Computed band gaps of crystals with the spinel structure that contain oxygen

I calculated the band gaps of 6 crystals with the spinel structure that contain oxygen with revPBE in FLEUR MaX-R8.1, and the results are in the table below. The structures used here come from an earlier relaxation with PBE, not with the method used for these values. The mean atomic mass needs no calculation of this kind, since it follows from the formula of each crystal.

```
crystal,band gap (eV),mean atomic mass (u)
ZnIn2O4,1.3,51.29
ZnRh2O4,0.9,47.89
MgRh2O4,1.1,42.02
ZnCr2O4,1.2,33.34
Cr2FeO4,0.0,31.98
MnCr2O4,1.3,31.85
```

Knowing the band gap of one of these crystals doesn't tell you much about its mean atomic mass.